This table reports calculated lattice parameter b, lattice parameter a and density for 9 crystals of space group P1 that contain sulfur. The calculations used PET-MAD-S 1.6+D3(BJ) in UPET.

| crystal | b (Å) | a (Å) | density (g/cm³) |
|---|---|---|---|
| ZrSn3Se3S5 | 7.44 | 6.0435 | 4.833 |
| Si2Se3S | 5.74 | 5.7442 | 3.300 |
| Zn2Cd4Te5S | 7.57 | 6.2372 | 5.697 |
| GeSnTeS3 | 5.88 | 5.5731 | 4.124 |
| ZnCu2SnSe3S | 5.61 | 5.5881 | 5.502 |
| Mg2Ag4Ge2Te5S3 | 7.23 | 7.2299 | 5.190 |
| Mo3Se2S4 | 5.56 | 5.5614 | 5.620 |
| Mg2Ag4Ge2Te7S | 7.50 | 7.4751 | 5.377 |
| GeSnTe3S | 6.05 | 5.9081 | 5.159 |

A larger lattice parameter a generally goes with a larger lattice parameter b in this set. Comparing Si2Se3S with GeSnTeS3 gives a counterexample. The lattice parameter a of Si2Se3S (5.7442 Å) exceeds that of GeSnTeS3 (5.5731 Å), while the lattice parameter b of Si2Se3S (5.74 Å) is smaller than that of GeSnTeS3 (5.88 Å). The lattice parameter b ranges from 5.56 Å for Mo3Se2S4 to 7.57 Å for Zn2Cd4Te5S.